Numerical experiment: mean nearest-neighbour distance and work function of films that contain titanium

For each of 16 films that contain titanium, the mean nearest-neighbour distance and work function were calculated with PBEsol in VASP 6.6.1 and entered in the table below.

| crystal | crystal structure | film | mean nearest-neighbour distance (Å) | work function (eV) |
|---|---|---|---|---|
| HfTiC(010) | Cmmm | 11.5 Å | 2.15 | 3.52 |
| TiNbN2(001) | I4_1/amd | 4.3 Å | 2.12 | 2.96 |
| Ti2O3(100) | Pnma | 15.6 Å | 2.00 | 5.10 |
| HfTiSi2(010) | P2_1/m | 7.4 Å | 2.48 | 3.82 |
| TiZn(110) | CsCl type | 6.6 Å | 2.66 | 4.42 |
| Ti2TaMo3(010) | Cmmm | 4.6 Å | 2.57 | 4.67 |
| ZrTi5N6(100) | C2/m | 19.2 Å | 2.08 | 3.05 |
| TiNbRu2(110) | Heusler | 6.6 Å | 2.62 | 4.62 |
| ZrTiN2(010) | Pmmn | 8.8 Å | 2.11 | 2.48 |
| TiAl3(100) | I4/mmm | 3.8 Å | 2.69 | 4.30 |
| Ti2Al7Pt6(10-10) | – | 11 Å, Ti at the surface | 2.49 | 4.16 |
| TiNiGe(010) | Pnma | 7.4 Å | 2.38 | 4.47 |
| ZrTiSi2Ge2(100) | C2 | 6.5 Å | 2.58 | 4.15 |
| TiSi(001) | Pnma | 5.0 Å | 2.46 | 4.36 |
| HfTi(100) | C2 | 6.6 Å | 2.83 | 3.75 |
| TiVO4(100) | P-42_1m | 6.8 Å | 1.82 | 5.39 |

The largest work function belongs to TiVO4(100) (5.39 eV) and the smallest to ZrTiN2(010) (2.48 eV). Whether the mean nearest-neighbour distance is high or low tells little about the work function of these crystals. Dividing the table by whether the crystals contain nitrogen gives a mean work function of 2.83 eV for the 3 that do and 4.36 eV for those that do not.